Below are calculated Poisson's ratio, longitudinal speed of sound, maximum zone-centre phonon frequency without LO shift and shear modulus for 15 crystals of three elements. The calculations used PET-OMat-S and ran in UPET.

```
crystal            Poisson's ratio  longitudinal speed of sound (km/s)  max. phonon at Γ, no LO shift (cm⁻¹)  shear modulus (GPa)
NbSi3C4 (P3m1)                0.27                               9.047                                 844.1                103.9
Nb3CrN4 (Imm2)                0.24                               8.309                                 672.5                180.9
Sc4Ga3N7 (C2/m)               0.25                               7.971                                 664.8                113.6
ZrPdSi2 (Pmc2_1)              0.34                               5.490                                 417.5                 46.7
MnFeCo2 (I-4m2)               0.19                               5.488                                 248.2                101.3
Co4WMo (P-6m2)                0.28                               5.462                                 392.2                106.8
Co3Cu3W2 (Amm2)               0.34                               5.065                                 259.1                 78.0
Fe5Ni4Pt (P4/mmm)             0.19                               4.898                                 272.8                 90.9
NiAgRh2 (I4/mmm)              0.34                               4.832                                 231.9                 60.9
Ge2SeS (P4/mmm)               0.29                               4.812                                 136.3                 34.3
ScInCu (P6_3/mmc)             0.29                               4.469                                 253.2                 38.0
Si5GePb2 (Cmm2)               0.27                               4.339                                 424.9                 30.2
Hf4CdPt (C2/m)                0.33                               3.685                                 166.7                 46.3
CuAu2Sn3 (Cm)                 0.35                               3.280                                 205.7                 25.0
LiAuI2 (R3m)                  0.37                               2.304                                 254.0                  6.2
```

In most cases, the crystal with the higher shear modulus has the lower Poisson's ratio. Not every crystal fits. Co3Cu3W2 has a higher shear modulus than Si5GePb2, 78.0 GPa against 30.2 GPa. Yet its Poisson's ratio is higher, 0.34 against 0.27.